### Crystals of three elements, calculated minimum direct gaps

The following table contains calculated values of the minimum direct gaps for 6 crystals of three elements. The calculations were carried out in VASP 6.6.1 with TASK. The geometries were taken from an earlier relaxation with rev-vdW-DF2. The values of the mean atomic mass follow directly from the chemical formula and are not calculated results.

| crystal | structure | minimum direct gap (eV) | mean atomic mass (u) |
|---|---|---|---|
| AlSiTe | R-3m | 2.07 | 60.89 |
| W2SeS3 | P3m1 | 1.55 | 90.47 |
| AlSiSe | R-3m | 3.07 | 44.68 |
| Mo2SeS3 | P3m1 | 1.41 | 61.18 |
| AlSiS | R-3m | 2.90 | 29.04 |
| Zr2SeS3 | P3m1 | 1.48 | 59.60 |

For most entries, a larger minimum direct gap is accompanied by a lower mean atomic mass. This does not hold for AlSiTe and Zr2SeS3. The minimum direct gap of AlSiTe is larger (2.07 eV against 1.48 eV), but its mean atomic mass is higher (60.89 u against 59.60 u).

Taken together, the 3 crystals that contain silicon give a mean minimum direct gap of 2.68 eV, the remaining ones a mean of 1.48 eV. Along AlSiS 2.90 eV, AlSiSe 3.07 eV, AlSiTe 2.07 eV, where only one element moves down its group, the minimum direct gap does not follow a single direction. The minimum direct gap ranges from 1.41 eV for Mo2SeS3 to 3.07 eV for AlSiSe.